# Minimum optical phonon frequency and Poisson's ratio calculated for crystals of space group P3m1 that contain carbon

The following table gives the minimum optical phonon frequency and Poisson's ratio of 9 crystals of space group P3m1 that contain carbon, as calculated in MACE 0.3.16 with MACE-MPA-0.

```
crystal     min. optical phonon at Γ (cm⁻¹)  Poisson's ratio
Si5SnC6                               84.36             0.23
ZrTaC                                106.91             0.36
ZrMoCN                                63.01             0.31
Ge7Sn2C3                              23.59             0.37
TiAl2Mo3C2                            76.21             0.27
TiWC                                 159.91             0.31
Ta2Nb3CN4                             63.74             0.33
HfVC                                 144.76             0.31
TiVC                                 210.55             0.34
```

Knowing the minimum optical phonon frequency of a crystal in this table says little about its Poisson's ratio. At the upper end of the Poisson's ratio values is Ge7Sn2C3, with 0.37. At the lower end is Si5SnC6, with 0.23.